# Crystals of space group R3m that contain nitrogen: density and lattice parameter a

The table holds 13 crystals of space group R3m that contain nitrogen. It lists their density and lattice parameter a. CP2K 2026.2 was used to compute these with optB88-vdW.

| crystal | density (g/cm³) | a (Å) |
|---|---|---|
| AlB4N5 | 3.4 | 2.684 |
| GaB4N5 | 4.3 | 2.700 |
| GaBSbN | 6.0 | 2.845 |
| AlBN2 | 3.3 | 2.867 |
| HfTi3CN3 | 7.6 | 3.081 |
| GaAlN2 | 4.6 | 3.168 |
| HfTaCN | 14.0 | 3.178 |
| AlGa4N5 | 5.4 | 3.205 |
| B4Sb2PN | 4.9 | 3.431 |
| ZnSnN2 | 6.2 | 3.442 |
| Al2PN | 2.7 | 3.486 |
| NbSbN2Cl2 | 4.8 | 3.561 |
| Al4Sb2PN | 3.7 | 3.974 |

Al4Sb2PN has the largest lattice parameter a in the table, at 3.974 Å. AlB4N5 has the smallest, at 2.684 Å. In this table, the density and the lattice parameter a show no clear relation. The mean lattice parameter a is 3.630 Å for the 3 crystals that contain phosphorus. It is 3.073 Å for the others.